The values of mean nearest-neighbour distance, density of states near the Fermi level, formation energy and density shown here for 11 crystals that contain titanium come from HSE06 calculations carried out in the unnamed plane-wave code.

\begin{tabular}{lrrrrr}
\hline
crystal & structure & mean nearest-neighbour distance (Å) & DOS within 0.2 eV of the Fermi level (states/eV per atom) & formation energy (eV/atom) & density (g/cm³) \\
\hline
Ti2VMoN2 & Imm2 & 1.9782 & 0.4 & -0.9875 & 6.4 \\
Ti4CN3 & I4/mmm & 2.0887 & 0.2 & -1.6783 & 5.4 \\
Ti3NO2 & P-3m1 & 2.0997 & 0.3 & -2.2109 & 5.5 \\
Ti2TaC3 & Immm & 2.1633 & 0.2 & -0.9960 & 8.4 \\
Ti2AlN & P6\_3/mmc & 2.2527 & 0.4 & -1.2720 & 4.4 \\
TiMoSi4 & F222 & 2.4919 & 0.2 & -0.5387 & 5.2 \\
TiCu4Pt & F-43m & 2.5204 & 0.2 & -0.2745 & 10.7 \\
TiNi4Ge3 & Im-3m & 2.5287 & 0.5 & -0.2749 & 8.3 \\
TiTa3Si2 & Fmm2 & 2.5824 & 0.5 & -0.7069 & 11.3 \\
TiMoSi4 & C2/m & 2.6046 & 0.2 & -0.4661 & 5.2 \\
Ti2VGe6 & C222 & 2.6107 & 0.3 & -0.3438 & 7.1 \\
\hline
\end{tabular}

A higher formation energy tends to go with a larger mean nearest-neighbour distance, although not in every case. Comparing TiCu4Pt and TiMoSi4 (C2/m) shows an exception. The formation energy is higher for TiCu4Pt (-0.2745 eV/atom) than for TiMoSi4 (C2/m) (-0.4661 eV/atom). The mean nearest-neighbour distance, however, is smaller for TiCu4Pt (2.5204 Å) than for TiMoSi4 (C2/m) (2.6046 Å).

Taking only the 4 crystals that contain nitrogen, the mean formation energy is -1.5372 eV/atom. For the others it is -0.5144 eV/atom. Of all the entries, TiCu4Pt comes out with the highest formation energy (-0.2745 eV/atom) and Ti3NO2 with the lowest formation energy (-2.2109 eV/atom).